We calculated the product of resistivity and mean free path and c-axis Drude plasma energy of 13 crystals that contain hafnium with PBEsol, using GPAW. The values are collected below. Mean atomic masses come directly from the formulas, not from the calculations.

```
crystal   structure  mean atomic mass (u)  resistivity × mean free path (×10⁻¹⁶ Ω m²)  c-axis Drude plasma energy (eV)
Hf2BC          R-3m                 94.95                                       10.49                             4.32
HfTiCN       P4/mmm                 63.09                                       10.25                             6.07
HfMoCN         P3m1                 75.11                                       16.07                             1.26
HfTi        WC type                113.18                                       13.01                             3.70
HfMoSi         P3m1                100.84                                       13.62                             3.56
Hf2Ag        I4/mmm                154.95                                       19.02                             3.74
HfTiB2       P4/mmm                 61.99                                        6.64                             6.95
ZrHfCN         P3m1                 73.93                                       13.84                             5.62
HfNbN          P3m1                 95.13                                       30.35                             2.95
HfTaNbC3       I4mm                 81.40                                        9.26                             6.70
HfNbC2       P4/mmm                 73.85                                       10.04                             6.48
HfTiCN         P3m1                 63.09                                       12.25                             5.55
Hf2Cu        I4/mmm                140.18                                       17.31                             3.23
```

Sorting by product of resistivity and mean free path roughly reverses the order by c-axis Drude plasma energy: a larger product of resistivity and mean free path mostly goes with a lower c-axis Drude plasma energy. The tendency does not hold for Hf2Ag and HfMoCN. With a product of resistivity and mean free path of 19.02 ×10⁻¹⁶ Ω m² against 16.07 ×10⁻¹⁶ Ω m², Hf2Ag still has a c-axis Drude plasma energy of 3.74 eV, which is higher than the 1.26 eV of HfMoCN. The largest product of resistivity and mean free path in the table belongs to HfNbN (30.35 ×10⁻¹⁶ Ω m²), the smallest to HfTiB2 (6.64 ×10⁻¹⁶ Ω m²).